### Lattice parameter b and lattice parameter c of crystals of space group Pmmm

The table lists lattice parameter b and lattice parameter c for 11 crystals of space group Pmmm, calculated with MS2 in VASP. Mean atomic masses come from the formulas, not from the calculations.

```
crystal      mean atomic mass (u)  b (Å)  c (Å)
Ti2TaCoSi4                  55.99   4.40   7.07
Ti2TaRuSi4                  61.26   4.46   7.03
Ti2TaPdSi4                  61.93   4.41   7.23
Ti2TaPtSi4                  73.01   4.49   7.07
Mg3CdTe2Se2                 74.81   5.71   8.16
Mg3SnTe2Se2                 75.60   5.92   8.21
Mg3PtTe2Se2                 85.14   5.59   7.98
CsSnIBrCl                   98.77   5.87   6.24
Ta3Nb5                     125.92   4.64   9.34
Ta3Mo5                     127.82   4.48   9.07
Ta3W5                      182.76   4.50   9.03
```

The mean atomic mass and the lattice parameter c tend to rise together: a higher mean atomic mass mostly comes with a larger lattice parameter c. CsSnIBrCl does not fit this trend. Its mean atomic mass is higher than that of Ti2TaPdSi4 (98.77 u against 61.93 u), yet its lattice parameter c is smaller (6.24 Å against 7.23 Å). These results say nothing about whether every listed crystal can be made, and some have never existed outside of paper.